Computed lattice parameter a, density and formation energy for a set of crystals of space group P6_3mc

Listed below are the lattice parameter a, density and formation energy of 7 crystals of space group P6_3mc, as calculated using PW91 and the SIESTA 5.4.2 code. The mean atomic mass is not a calculated quantity but follows directly from the chemical formula.

| crystal | a (Å) | mean atomic mass (u) | density (g/cm³) | formation energy (eV/atom) |
|---|---|---|---|---|
| SiC | 3.11 | 20.0 | 3.1 | −0.25 |
| LuCdGe | 4.74 | 120.0 | 9.2 | −0.35 |
| TiRuWC | 2.97 | 86.2 | 11.1 | −0.38 |
| TiAlWC | 3.03 | 67.7 | 8.3 | −0.52 |
| LuAuGe | 4.45 | 148.2 | 12.0 | −0.74 |
| LuPdGe | 4.39 | 118.0 | 10.2 | −0.88 |
| Al2GaN3 | 3.16 | 27.6 | 4.1 | −1.28 |

The highest formation energy in the table is that of SiC, at −0.25 eV/atom, whereas Al2GaN3, at −1.28 eV/atom, has the lowest. No clear relation between the formation energy and the density is apparent in these data. Averaged over the 3 crystals that contain carbon, the formation energy is −0.38 eV/atom, and over the others −0.81 eV/atom.